## Results for oxygen-doped crystals: change in volume per atom, maximum gap near the Fermi level and distance to the site's neighbours

Using the unnamed code with r2SCAN, we computed the change in volume per atom, maximum gap near the Fermi level and distance to the site's neighbours of 11 oxygen-doped crystals. The table gives the values.

| crystal | crystal structure | defect | change in volume (%) | max. gap near the Fermi level (eV) | mean distance to neighbours (Å) |
|---|---|---|---|---|---|
| ZnSiN2 | R3m | O-doped, cell of 28 atoms | 1.868 | 0.477 | 2.03 |
| Ge3N4 | P6_3/m | O-doped, cell of 42 atoms | 1.395 | 2.320 | 1.92 |
| LiGe2N3 | Cmc2_1 | O-doped, cell of 36 atoms | 1.266 | 3.027 | 1.87 |
| BC2N | P222_1 | O-doped, −0.8% biaxial strain in the (010) plane, cell of 32 atoms | 1.085 | 0.716 | 1.72 |
| NiCN2 | Cmcm | O-doped, cell of 32 atoms | 1.067 | 1.538 | 1.21 |
| Mg3N2 | P6_3/mmc | O-doped, cell of 70 atoms | 0.800 | 1.711 | 2.28 |
| Sr6GaN5 | P6_3/mcm | O-doped, cell of 24 atoms | 0.013 | 0.733 | 1.94 |
| Li4HN | I4_1/a | O-doped, cell of 60 atoms | -0.374 | 2.479 | 2.06 |
| GaCuSe2 | I-42d | O-doped, cell of 40 atoms | -1.822 | 0.514 | 2.30 |
| BaAl2Se2S2 | Cccm | O-doped, cell of 28 atoms | -2.196 | 3.754 | 1.77 |
| Ge3As4 | P31c | O-doped, cell of 28 atoms | -2.328 | 0.301 | 2.02 |

No clear trend linked the distance to the site's neighbours to the change in volume per atom in this set of crystals. A similar distance to the site's neighbours did not mean a similar change in volume per atom: O-doped Mg3N2 had 2.28 Å and 0.800 %, O-doped GaCuSe2 had 2.30 Å and -1.822 %.

The largest change in volume per atom in the table was found for O-doped ZnSiN2, at 1.868 %. The smallest change in volume per atom was that of O-doped Ge3As4, at -2.328 %. We split the table into the 8 crystals that contain nitrogen and the rest. Their mean changes in volume per atom were 0.890 % and -2.115 %.